Table: distance to the site's neighbours and change in volume per atom for point defects in crystals that contain silicon

In this table you will find 17 point defects in crystals that contain silicon. I computed their distance to the site's neighbours and change in volume per atom with PBE, running VASP 6.6.1.

```
crystal    crystal structure                                                             defect  mean distance to neighbours (Å)  change in volume (%)
ScTaSi2O8              I-4m2                                                             25% Al                           1.7511                  1.89
Si4C                    C2/m                                                            12.5% P                           1.8253                  1.19
SiO2                  P3_221                                         Ga-doped, cell of 27 atoms                           1.8286                  3.61
Si4GeC3                I-42m                                          N-doped, cell of 32 atoms                           1.9890                 −0.59
Zr3Si3N8                  R3                                          O-doped, cell of 28 atoms                           2.0076                 −0.11
Si3N4                 P6_3/m                                         Sb-doped, cell of 28 atoms                           2.0510                  4.60
SiGeSn2O8               Imm2                                                             25% Bi                           2.1705                  3.60
CoNiSi4                 R-3m                                                           12.5% Al                           2.3772                  1.48
Si3Ge                 P2_1/m                                                              25% P                           2.3905                 −1.42
Si2Ge3Sn                P3m1                                                            8.33% P                           2.4935                 −0.44
Si5Ge4C                I-4m2                                                             20% Ga                           2.4940                  1.62
PtIrSi2               Pmn2_1                                         As-doped, cell of 32 atoms                           2.6505                  0.81
LaInPtSi2               Pmm2                                                             25% Ge                           2.6799                  1.96
TiPdSi2               P2_1/m                                                           6.25% Sn                           2.7773                  2.24
TiTaSi2                 Immm  As-doped, +1% biaxial strain in the (010) plane, cell of 32 atoms                           2.9001                  1.06
Mg8SiGe3               Pm-3m                                         Bi-doped, cell of 24 atoms                           2.9092                  3.20
ZrPtSi                  Pnma                                                           12.5% Ti                           3.0380                 −1.09
```

I can make out no clear relation between change in volume per atom and distance to the site's neighbours in this table. Of the crystals in the table, 3 contain oxygen. Their mean distance to the site's neighbours is 1.9167 Å, against 2.4702 Å for the remaining ones. If we sort the table by distance to the site's neighbours, ScTaSi2O8 with 25% Al comes at one end with 1.7511 Å and ZrPtSi with 12.5% Ti at the other with 3.0380 Å.